Crystals of space group P2_1: calculated mean nearest-neighbour distance and formation energy

For 13 crystals of space group P2_1, the mean nearest-neighbour distance and formation energy were calculated with PBEsol using VASP, and the results are collected in the following table. The column for the mean atomic mass requires no calculation, as its values are determined by the chemical formula alone.

```
crystal,mean nearest-neighbour distance (Å),formation energy (eV/atom),mean atomic mass (u)
Pt2Sb2PCl,2.471,-0.4127,116.68
Pd2Sb2PCl,2.492,-0.3825,87.13
Ru2SiPb,2.463,0.0647,109.36
CoRuSiGe,2.358,-0.4648,65.18
RuMoGe2,2.466,-0.2265,85.57
InNi2Sb,2.530,-0.0509,88.49
Al2GaInSbAs3,2.506,-0.2577,73.13
ZnH4SN2,1.326,-0.3731,16.19
La2YAlO6,2.016,-3.4828,48.97
VCoSi2,2.310,-0.5421,41.51
Zn2SiGeN4,1.842,-0.6310,35.94
HfWO4,2.047,-2.6464,71.05
Ni2Sb2PCl,2.365,-0.2883,71.22
```

The mean nearest-neighbour distance ranges from 1.326 Å for ZnH4SN2 to 2.530 Å for InNi2Sb. Sorting the crystals by mean nearest-neighbour distance reveals a general tendency for the mean atomic mass to be higher where the mean nearest-neighbour distance is larger. Comparing Al2GaInSbAs3 with Ru2SiPb shows a departure from the tendency: Al2GaInSbAs3 has the larger mean nearest-neighbour distance (2.506 Å versus 2.463 Å) but the lower mean atomic mass (73.13 u versus 109.36 u). The same kind of departure appears for InNi2Sb and Pt2Sb2PCl. The mean nearest-neighbour distance is larger for InNi2Sb than for Pt2Sb2PCl (2.530 Å and 2.471 Å), and yet the mean atomic mass of InNi2Sb is lower (88.49 u, compared with 116.68 u). The mean nearest-neighbour distance is not monotonic along Ni2Sb2PCl 2.365 Å, Pd2Sb2PCl 2.492 Å, Pt2Sb2PCl 2.471 Å, even though one element is simply replaced by the next heavier member of its group. Comparing Pt2Sb2PCl with Al2GaInSbAs3 is instructive here: their mean nearest-neighbour distance differs only slightly, 2.471 Å against 2.506 Å, while their mean atomic mass is clearly different, 116.68 u against 73.13 u.